Here are calculated values for 9 films that contain gallium, covering ionisation energy, band gap and electron affinity, obtained with PBEsol using Quantum ESPRESSO.

| crystal | crystal structure | film | ionisation energy (eV) | band gap (eV) | electron affinity (eV) |
|---|---|---|---|---|---|
| Ga2InN3(10-10) | – | 8 Å, In at the surface | 4.8 | 0.288 | 4.523 |
| Al3Ga2P5(010) | Cm | 5.8 Å | 5.6 | 0.388 | 5.202 |
| Ga2CuAgO4(11-20) | P-6m2 | 6.0 Å | 4.9 | 0.535 | 4.336 |
| Ga3SbAsP(010) | Imm2 | 8.1 Å | 4.7 | 0.581 | 4.078 |
| GaAs(11-20) | wurtzite | 10.0 Å | 5.1 | 1.190 | 3.921 |
| GaAgO2(110) | I-42d | 3.6 Å | 6.3 | 1.792 | 4.484 |
| GaN(10-10) | wurtzite | 5.5 Å | 5.8 | 1.921 | 3.893 |
| Ga3AlN4(010) | Cm | 7.9 Å | 5.8 | 1.957 | 3.864 |
| AgGaS2(110) | I-42d | 4.0 Å | 6.3 | 2.496 | 3.799 |

The 3 crystals that contain silver have a mean ionisation energy of 5.8 eV, against 5.3 eV for the rest. Crystals with a larger band gap tend to have a higher ionisation energy as well, though the trend is not strict. The trend breaks for Ga3SbAsP(010) relative to Al3Ga2P5(010), where a larger band gap (0.581 eV rather than 0.388 eV) comes with an ionisation energy that is lower, namely 4.7 eV rather than 5.6 eV.